Minimum direct gaps across crystals that contain germanium

The table below collects the minimum direct gaps for 10 crystals that contain germanium, computed with PBEsol in GPAW 26.7.0 with local orbitals. Before any of these calculations, the crystal structures had been relaxed with HSE06, which is another method. Mean atomic mass is different: there is no calculation behind it, just the chemical formula.

<table>
<tr><th>crystal</th><th>structure</th><th>mean atomic mass (u)</th><th>minimum direct gap (eV)</th></tr>
<tr><td>MgGeP2</td><td>I-42d</td><td>39.72</td><td>1.41</td></tr>
<tr><td>Ge4Te3Se</td><td>Cm</td><td>94.04</td><td>0.44</td></tr>
<tr><td>GeSe2</td><td>I-42d</td><td>76.86</td><td>1.88</td></tr>
<tr><td>SiGe6O8</td><td>F-43m</td><td>39.46</td><td>2.60</td></tr>
<tr><td>Ge4Te3Se</td><td>Pm</td><td>94.04</td><td>0.43</td></tr>
<tr><td>MgBe3Ge4P8</td><td>C2</td><td>36.85</td><td>1.09</td></tr>
<tr><td>ZnGeP2</td><td>I-42d</td><td>49.99</td><td>1.33</td></tr>
<tr><td>MgGe2SeS2</td><td>I4/mmm</td><td>52.11</td><td>0.53</td></tr>
<tr><td>Sc2GeTe4</td><td>I-4m2</td><td>96.13</td><td>0.25</td></tr>
<tr><td>SiGeN2O</td><td>Cc</td><td>28.95</td><td>3.94</td></tr>
</table>

On the whole, minimum direct gap and mean atomic mass pull in opposite directions, in the sense that crystals whose minimum direct gap is larger mostly have a lower mean atomic mass. Not every pair fits. With 1.88 eV, GeSe2 has a larger minimum direct gap than MgBe3Ge4P8 (1.09 eV), and still its mean atomic mass of 76.86 u is higher than that of MgBe3Ge4P8, 36.85 u. If we look down the minimum direct gap column, SiGeN2O has the largest minimum direct gap, 3.94 eV, while Sc2GeTe4 has the smallest minimum direct gap, 0.25 eV. If we take just the 3 crystals that contain tellurium, their minimum direct gap averages 0.37 eV, against 1.83 eV for the other crystals.